## Calculated distance to the site's neighbours, gap between filled and empty levels and change in volume per atom of point defects in crystals that contain oxygen

The following table holds results for 10 point defects in crystals that contain oxygen, namely their distance to the site's neighbours, gap between filled and empty levels and change in volume per atom. These were computed with r2SCAN in the unnamed code.

| crystal | crystal structure | defect | mean distance to neighbours (Å) | gap between filled and empty levels (eV) | change in volume (%) |
|---|---|---|---|---|---|
| InCuO2 | R-3m | 3.12% S | 1.997 | 0.68 | 1.720 |
| Li2GeO3 | Cmc2_1 | Cl-doped, cell of 36 atoms | 2.315 | 0.61 | 5.480 |
| LaGaO3 | R-3c | Pb-doped, cell of 40 atoms | 2.235 | 0.31 | 4.658 |
| MgZn3O4 | Cm | Mn-doped, −2.4% biaxial strain in the (11-20) plane, cell of 32 atoms | 2.020 | 0.45 | 0.595 |
| ZnGaNO | Pca2_1 | Ge-doped, cell of 32 atoms | 1.860 | 0.00 | 0.862 |
| In2O3 | Pbcn | F-doped, cell of 40 atoms | 2.343 | 0.00 | 1.472 |
| SrWO4 | I4_1/a | 25% Lu | 2.372 | 0.10 | −6.146 |
| Sr4SnO6 | R-3c | In-doped, cell of 44 atoms | 2.176 | 0.00 | 0.245 |
| MgZnSiGeO6 | R3 | Sb-doped, cell of 40 atoms | 2.298 | 0.00 | 6.364 |
| Mg2ZnO3 | P-3m1 | Cu-doped, cell of 36 atoms | 2.051 | 1.01 | −0.134 |

For these crystals, the distance to the site's neighbours does not follow the gap between filled and empty levels in any clear way.